# Calculated mean nearest-neighbour distance and work function of sheets that contain bromine

This table holds calculated mean nearest-neighbour distance and work function for 9 sheets that contain bromine. The calculations used rev-vdW-DF2 and were run in VASP.

| crystal | form | mean nearest-neighbour distance (Å) | work function (eV) |
|---|---|---|---|
| CoNiBr4 | single layer | 2.5361 | 6.0 |
| NiSBr | single layer | 2.3002 | 5.6 |
| FeBr2 | parallel, Br over a deeper Br | 2.6021 | 5.4 |
| VFeBr6 | 2 layers | 2.5122 | 6.0 |
| PdBr2 | 3 layers | 2.6421 | 5.6 |
| CoSBr | single layer | 2.2855 | 5.9 |
| VBr3 | single layer | 2.5266 | 5.7 |
| TiBrO | single layer | 2.2148 | 5.1 |
| FeNi2Br6 | 2 layers | 2.5448 | 5.5 |

We find no clear trend of the mean nearest-neighbour distance with the work function in this set.